The table lists the density and mean nearest-neighbour distance of 9 crystals of space group Pm, calculated with PBEsol in the unnamed code. Unlike the other columns, the mean atomic mass was derived from the formula rather than calculated.

| crystal | density (g/cm³) | mean nearest-neighbour distance (Å) | mean atomic mass (u) |
|---|---|---|---|
| GaIn3Sb2N2 | 6.41 | 2.25 | 85.71 |
| CoPd3Si2Ge2 | 8.39 | 2.39 | 72.45 |
| Al2GaIn | 5.17 | 2.80 | 59.63 |
| Hf2TiTaO8 | 9.11 | 2.02 | 59.48 |
| Si5Ge6Sn | 4.31 | 2.41 | 57.91 |
| Y7ScO12 | 5.78 | 2.23 | 42.96 |
| SiGeSn2O8 | 6.23 | 1.90 | 38.84 |
| Sr2SeSO6 | 4.39 | 1.82 | 38.23 |
| ZrMoO5 | 4.68 | 1.88 | 38.17 |

Across the table, the mean atomic mass and the mean nearest-neighbour distance mostly increased together. One deviation concerned GaIn3Sb2N2 and Al2GaIn. Although GaIn3Sb2N2 had the higher mean atomic mass, with 85.71 u against 59.63 u, its mean nearest-neighbour distance (2.25 Å) was smaller than that of Al2GaIn (2.80 Å).